Below are effective hole mass, band gap and density of 20 crystals of space group Cm. We calculated them with VASP at the PBEsol level.

```
crystal        hole mass (mₑ)  band gap (eV)  density (g/cm³)
SrHfTa2O8                2.44          3.185              7.8
HgPb5Te5S                0.35          0.700              6.9
Y3Sc2In3N8               0.51          1.094              6.5
Y3AlInN5                 0.59          1.225              6.1
ScGa3In2N6               0.42          1.138              6.0
Zn5CdO6                  0.27          0.385              5.9
Ga4Te2SeS                0.24          0.330              5.6
ZnCd3Te2SeS              0.16          0.486              5.6
ZnCd3TeSe2S              0.17          0.535              5.5
ScInO3                   2.98          2.642              5.5
Cd6TeSe3S2               0.17          0.557              5.5
AlGa3In2As3P3            0.16          0.688              4.7
Al2Ga2SiO8               3.56          3.360              4.4
Mg5HgTeSe4S              0.41          1.316              4.1
Sc2AsN                   0.48          0.971              3.9
AlB3N4                   0.94          4.361              3.4
Al3Ga2AsP4               0.27          1.408              3.3
AlB3P2N2                 0.43          0.661              3.1
K2BrClO6                 1.70          3.779              2.9
Mg7ZnTeSeS6              0.53          1.502              2.8
```

Of all entries, AlB3N4 has the largest band gap, 4.361 eV. Ga4Te2SeS has the smallest one, 0.330 eV. A larger band gap mostly goes with a larger effective hole mass here.

Compare AlGa3In2As3P3 (band gap 0.688 eV, effective hole mass 0.16 mₑ) with Zn5CdO6 (band gap 0.385 eV, effective hole mass 0.27 mₑ). Here the crystal with the larger band gap has the smaller effective hole mass. Another exception is Al3Ga2AsP4 compared with Sc2AsN. The larger band gap belongs to Al3Ga2AsP4, with 1.408 eV versus 0.971 eV for Sc2AsN. The effective hole mass of Al3Ga2AsP4 is still smaller, at 0.27 mₑ versus 0.48 mₑ for Sc2AsN. 5 crystals in the table contain oxygen. Their mean band gap is 2.670 eV, compared with 1.131 eV for the remaining ones.